Calculations with PBEsol in VASP 6.6.1 supplied the mean nearest-neighbour distance and surface energy for the 18 films with (100) faces listed here.

| crystal | crystal structure | film | mean nearest-neighbour distance (Å) | surface energy (J/m²) |
|---|---|---|---|---|
| CsScF4(100) | I-4m2 | 4.1 Å | 2.11 | 0.08 |
| K2S3(100) | Cmc2_1 | 14.3 Å | 2.50 | 0.27 |
| KCdSb(100) | P4/nmm | 14.4 Å | 3.08 | 0.36 |
| LaAlTe3(100) | I-4m2 | 8.8 Å | 2.74 | 0.37 |
| AlGaInSb3(100) | Imm2 | 8.9 Å | 2.68 | 0.53 |
| Ga3As2P(100) | Pmn2_1 | 4.0 Å | 2.35 | 0.60 |
| GaIn2P3(100) | I-4m2 | 8.1 Å | 2.44 | 0.71 |
| SrMnCuAs2(100) | I-4m2 | 4.0 Å | 2.49 | 0.86 |
| BaSrTiSnO6(100) | I-4 | 11.3 Å | 2.06 | 1.13 |
| MgZnO2(100) | Pmn2_1 | 4.9 Å | 1.90 | 1.28 |
| PdPtSi2(100) | Pmn2_1 | 3.6 Å | 2.41 | 1.44 |
| CaNi2Si2(100) | I4/mmm | 5.9 Å | 2.38 | 1.56 |
| LaMnRuSi2(100) | I-4m2 | 4.1 Å | 2.49 | 1.96 |
| TaNbSb2(100) | Imm2 | 9.2 Å | 2.76 | 1.98 |
| ScNbSi2(100) | Pmn2_1 | 7.3 Å | 2.50 | 2.02 |
| HfTi(100) | C2 | 14.4 Å | 2.82 | 2.20 |
| FeNi3(100) | I4/mmm | 3.5 Å | 2.37 | 2.66 |
| YScInN3(100) | C2/m | 4.9 Å | 2.25 | 2.69 |

The mean nearest-neighbour distance ranges from 1.90 Å for MgZnO2(100) to 3.08 Å for KCdSb(100). Within this set, surface energy and mean nearest-neighbour distance vary without an evident link.